## Crystals of four elements: effective electron mass and effective hole mass

None of the values in this table are measured. The effective electron mass and effective hole mass of these 18 crystals of four elements come from PBEsol calculations carried out in GPAW 26.7.0. One column is not a result of the calculations at all: the mean atomic mass is given by the formula.

| crystal | structure | mean atomic mass (u) | electron mass (mₑ) | hole mass (mₑ) |
|---|---|---|---|---|
| TlPbI2Br | P2_1/m | 149 | 0.300 | 0.3 |
| Cd4TeSe2S | Pmm2 | 96 | 0.053 | 0.1 |
| Cd4TeSeS2 | Cm | 90 | 0.072 | 0.2 |
| Cs4Si2AsP3 | Cm | 76 | 0.557 | 0.7 |
| MgZn2TeSe2 | P3m1 | 73 | 0.121 | 0.2 |
| Ga4InAs4P | I-4 | 72 | 0.033 | 0.1 |
| Mg2Zn3CdSe6 | P3m1 | 69 | 0.114 | 0.4 |
| Al2In4As3P3 | Pmm2 | 69 | 0.066 | 0.1 |
| AuW2SbO8 | P2 | 68 | 1.956 | 1.2 |
| Al2Ga2SbAs3 | R3m | 67 | 0.042 | 0.1 |
| Ba2TiPbO6 | P4/mmm | 63 | 0.298 | 1.2 |
| Li2AlInSe4 | I-4 | 59 | 0.250 | 0.5 |
| Cd2GeSnO6 | R3 | 51 | 0.147 | 2.0 |
| Sc2CuAgS4 | I-4 | 49 | 0.874 | 1.3 |
| Ca2TiPbO6 | I4/m | 43 | 0.418 | 2.8 |
| Na10In2Se3S5 | P1 | 43 | 0.240 | 0.6 |
| Mg2AlIn3O8 | R-3m | 39 | 0.272 | 1.3 |
| Mg2CrWO8 | Amm2 | 34 | 3.174 | 2.5 |

In most cases, going to a crystal with a larger effective electron mass also brings a larger effective hole mass. The tendency does not hold everywhere. Take TlPbI2Br and Cd2GeSnO6: TlPbI2Br has the larger effective electron mass, 0.300 mₑ against 0.147 mₑ, but its effective hole mass of 0.3 mₑ is smaller than the 2.0 mₑ of Cd2GeSnO6.

Here is a further case. Compare Cs4Si2AsP3, whose effective electron mass is 0.557 mₑ, with Mg2AlIn3O8, whose effective electron mass is 0.272 mₑ. Although Cs4Si2AsP3 has the larger effective electron mass, its effective hole mass of 0.7 mₑ is smaller than the 1.3 mₑ found for Mg2AlIn3O8. The mean effective electron mass is 1.044 mₑ for the 6 crystals that contain oxygen and 0.227 mₑ for all the others. If we sort the table by effective electron mass, Mg2CrWO8 comes out on top with 3.174 mₑ and Ga4InAs4P at the bottom with 0.033 mₑ.